We calculated mean nearest-neighbour distance and lattice parameter c for 10 crystals with the wurtzite structure. The runs used r2SCAN+rVV10 in the unnamed plane-wave code. Results are in the table.

| crystal | mean nearest-neighbour distance (Å) | c (Å) |
|---|---|---|
| ZnS | 2.32 | 6.2244 |
| MgS | 2.44 | 6.4368 |
| ZnO | 1.96 | 5.1959 |
| SiGe | 2.39 | 6.4406 |
| InAs | 2.63 | 7.0556 |
| InP | 2.55 | 6.8238 |
| SnC | 2.18 | 5.8224 |
| CdS | 2.53 | 6.7363 |
| GaAs | 2.44 | 6.5653 |
| BN | 1.56 | 4.2048 |

The mean nearest-neighbour distance of InAs is the largest in the set (2.63 Å). The mean nearest-neighbour distance of BN is the smallest (1.56 Å). The trend is positive. Crystals whose mean nearest-neighbour distance is larger usually show a larger lattice parameter c. An exception: MgS has a larger mean nearest-neighbour distance than SiGe (2.44 Å, 2.39 Å), but a smaller lattice parameter c (6.4368 Å, 6.4406 Å).